We calculated the change in volume per atom and substitution energy of 7 arsenic-doped crystals that contain germanium with PBEsol in the unnamed code, and the results are listed below.

```
crystal      crystal structure                      defect  change in volume (%)  substitution energy (eV)
Zr3Ti3SiGe2              P-62m  As-doped, cell of 54 atoms                -0.156                     -0.92
Ti4Co7Ge6                Im-3m  As-doped, cell of 34 atoms                 0.021                     -0.09
Si3Ge3Sn2                 P3m1  As-doped, cell of 32 atoms                 0.257                     -0.06
Ge2Sn3                    R-3m  As-doped, cell of 30 atoms                 0.556                      0.24
VW2Si3Ge3                   Cm  As-doped, cell of 27 atoms                 0.642                      0.55
Cu2GeTeS2                 Imm2  As-doped, cell of 30 atoms                 0.814                      1.15
CdGeP2                   I-42d  As-doped, cell of 32 atoms                 0.901                      1.34
```

No crystal here goes above the change in volume per atom of As-doped CdGeP2, which is 0.901 %, or below that of As-doped Zr3Ti3SiGe2, which is -0.156 %. The order by change in volume per atom repeats the order by substitution energy exactly, with no crystal out of place.

We treat the defects as neutral, with energies given for exchange of atoms with the pure elements.